Below are 11 films that contain tellurium with their electron affinity, ionisation energy and minimum direct gap. All values were calculated with PBE0@PBE using GPAW 26.7.0. Before the calculations, the structures were relaxed using PBEsol.

| crystal | crystal structure | film | electron affinity (eV) | ionisation energy (eV) | minimum direct gap (eV) |
|---|---|---|---|---|---|
| MgZn2Te2Se(100) | Imm2 | 8.5 Å | 2.8 | 6.372 | 3.57 |
| Zn2TeS(11-20) | R3m | 6.1 Å | 3.2 | 6.461 | 3.49 |
| BaLiTeF(100) | P4/nmm | 8.9 Å | 1.4 | 4.783 | 3.38 |
| ZnTe(10-10) | wurtzite | 7.4 Å | 2.7 | 6.055 | 3.33 |
| Zn2Cd2TeSe3(010) | Cm | 8.4 Å | 3.3 | 6.478 | 3.14 |
| TlBiTeSe(11-20) | R3m | 4.4 Å | 3.0 | 5.446 | 2.53 |
| Ge2TeS(010) | Cm | 4.0 Å | 3.4 | 5.493 | 2.20 |
| TeSe5(100) | C2 | 10.5 Å | 4.5 | 6.442 | 2.18 |
| Cd4HgTe5(100) | I-4 | 15.4 Å | 3.8 | 5.942 | 2.10 |
| BaPbTe2(110) | – | 10 Å, Pb at the surface | 4.1 | 6.005 | 2.00 |
| Ge2SnPb3Te6(110) | – | 10 Å, Ge at the surface | 3.7 | 5.027 | 1.44 |

- Of all the entries, MgZn2Te2Se(100) has the largest minimum direct gap, at 3.57 eV. The smallest minimum direct gap, 1.44 eV, is found for Ge2SnPb3Te6(110).
- The minimum direct gap and the electron affinity broadly run in opposite directions: crystals with a larger minimum direct gap generally have a smaller electron affinity.
- For TeSe5(100) and Ge2SnPb3Te6(110) the order is different: TeSe5(100) has the larger minimum direct gap (2.18 eV versus 1.44 eV), while its electron affinity (4.5 eV) is larger than that of Ge2SnPb3Te6(110) (3.7 eV).
- A further exception is MgZn2Te2Se(100) against BaLiTeF(100). MgZn2Te2Se(100) has the larger minimum direct gap (3.57 eV against 3.38 eV), yet its electron affinity, at 2.8 eV, is larger than the 1.4 eV of BaLiTeF(100).
- BaLiTeF(100) (3.38 eV) and ZnTe(10-10) (3.33 eV) differ little in minimum direct gap. Their electron affinity, however, is 1.4 eV and 2.7 eV respectively.
- Averaged over the 4 crystals that contain zinc, the minimum direct gap is 3.38 eV. The remaining crystals average 2.26 eV.